## Calculated band gaps for crystals of three elements

For this part of the report, 16 crystals of three elements were calculated with PBEsol+D3(BJ) in GPAW, and their band gaps are given in the table. The crystal structures used here had been relaxed beforehand with PBEsol. The mean atomic mass in the table was not a result of the calculations but followed directly from the formula of each crystal.

| crystal | band gap (eV) | mean atomic mass (u) |
|---|---|---|
| NaLiO (Pnma) | 3.6 | 15.3 |
| Na2HF (P4/mmm) | 3.4 | 16.5 |
| GaAlN2 (Cm) | 3.0 | 31.2 |
| Rb4GeS4 (P-43m) | 2.2 | 60.3 |
| Mg4Se3S (Pm-3m) | 1.9 | 45.8 |
| CsPbCl3 (cubic perovskite) | 1.8 | 89.3 |
| Ag3BiO3 (R3c) | 1.6 | 82.9 |
| Ge2SnN4 (R3m) | 1.0 | 45.7 |
| Mg3TeC (Pm-3m) | 0.9 | 42.5 |
| Ba4Sb2O (I4/mmm) | 0.5 | 115.5 |
| AuBiS2 (R-3m) | 0.0 | 117.5 |
| Ga4SbN3 (Amm2) | 0.0 | 55.3 |
| SiPbAs2 (R3m) | 0.0 | 96.3 |
| ZnCd2O3 (P-3m1) | 0.0 | 56.4 |
| CuAuTe (Cmcm) | 0.0 | 129.4 |
| Si5Ge3Sn4 (Cm) | 0.0 | 69.4 |

When the crystals were compared, those with a larger band gap mostly had a lower mean atomic mass. An exception to this was Rb4GeS4: its band gap (2.2 eV) was larger than that of Mg3TeC (0.9 eV), but its mean atomic mass (60.3 u) was higher than that of Mg3TeC (42.5 u). CsPbCl3 and Ga4SbN3 likewise went against the tendency. In our results CsPbCl3 showed the larger band gap (1.8 eV versus 0.0 eV) together with a higher mean atomic mass (89.3 u versus 55.3 u).

It was expected that the PBEsol+D3(BJ) band gaps would be smaller than measured values, as is usually the case.